Films with (100) faces: work function and surface energy

Using GPAW and the LDA method, we computed the work function and surface energy for 7 films with (100) faces, and the table gathers them in one place.

```
crystal        crystal structure    film  work function (eV)  surface energy (J/m²)
W3Si4Ge2(100)               C2/m   5.9 Å                5.12                   2.57
TaMnGe4(100)                C2/m   4.1 Å                4.70                   1.38
Rb2PdTe2(100)               Immm   4.0 Å                3.72                   0.55
CoGe(100)                   C2/m  11.3 Å                4.80                   2.18
PdPtSi2(100)              Pmn2_1   7.1 Å                5.02                   1.77
CoNi2Si6(100)               Immm   3.8 Å                4.91                   1.76
MnGaSn(100)               P4/nmm   8.1 Å                4.74                   1.33
```

The surface energy and the work function are broadly linked, in that crystals with a higher surface energy mostly show a larger work function. The tendency does not hold everywhere. Compared with MnGaSn(100), TaMnGe4(100) has a higher surface energy (1.38 J/m² against 1.33 J/m²) but a smaller work function (4.70 eV against 4.74 eV). The highest surface energy belongs to W3Si4Ge2(100) (2.57 J/m²), while Rb2PdTe2(100) has the lowest (0.55 J/m²). Of the crystals in the table, 3 contain germanium. Their mean surface energy is 2.04 J/m², against 1.35 J/m² for the others.